The table below lists 15 crystals that contain oxygen with their volume per atom, longitudinal speed of sound and bulk modulus, all calculated with SevenNet-0 in SevenNet 0.13.0.

| crystal | structure | volume per atom (Å³) | longitudinal speed of sound (km/s) | bulk modulus (GPa) |
|---|---|---|---|---|
| Ti2SiGeO8 | I-4m2 | 10.42 | 8.5 | 227.5 |
| BSbO4 | I4_1/amd | 9.42 | 7.8 | 198.5 |
| ScFeO3 | R-3 | 11.28 | 7.8 | 170.4 |
| Nb2GeO6 | P-3m1 | 11.10 | 6.7 | 162.2 |
| NaLiTa2O6 | Cmmm | 11.94 | 6.3 | 138.8 |
| ZrHf3O8 | P2/m | 12.87 | 6.2 | 191.8 |
| NaLaHf2O6 | P4/mmm | 13.86 | 6.1 | 170.7 |
| NaLi3Ta4O12 | R32 | 11.25 | 5.8 | 127.9 |
| HfTiO | P2/m | 13.66 | 5.8 | 224.5 |
| MgHf2O5 | Cmcm | 13.50 | 5.6 | 140.7 |
| CdSnO3 | R32 | 13.52 | 5.5 | 144.2 |
| MgCd4O5 | Cm | 16.00 | 4.7 | 94.7 |
| Cd4HgO5 | I4/m | 13.95 | 4.5 | 128.3 |
| CaHgC2O6 | R-3 | 12.78 | 4.5 | 76.2 |
| Na3InO2 | Pmmm | 17.82 | 4.2 | 33.1 |

On the whole, the longitudinal speed of sound goes down as the volume per atom goes up: where the volume per atom is larger, the longitudinal speed of sound is mostly lower. The trend does not hold for NaLaHf2O6 and CaHgC2O6. The volume per atom is 13.86 Å³ for NaLaHf2O6 and 12.78 Å³ for CaHgC2O6, while the longitudinal speed of sound is 6.1 km/s for NaLaHf2O6, which is higher than the 4.5 km/s of CaHgC2O6.

We see this again when comparing ZrHf3O8 with NaLi3Ta4O12. The volume per atom is 12.87 Å³ for ZrHf3O8 and 11.25 Å³ for NaLi3Ta4O12, and the longitudinal speed of sound is 6.2 km/s and 5.8 km/s respectively, so ZrHf3O8 combines the larger volume per atom with the higher longitudinal speed of sound of the two. The mean longitudinal speed of sound is 4.9 km/s for the group of 3 crystals that contain cadmium, against 6.3 km/s outside that group. The volume per atom barely differs between ScFeO3 (11.28 Å³) and NaLi3Ta4O12 (11.25 Å³), yet the longitudinal speed of sound is 7.8 km/s for the first and 5.8 km/s for the second. Looking at the longitudinal speed of sound, Ti2SiGeO8 comes out on top with 8.5 km/s, and Na3InO2 comes last with 4.2 km/s.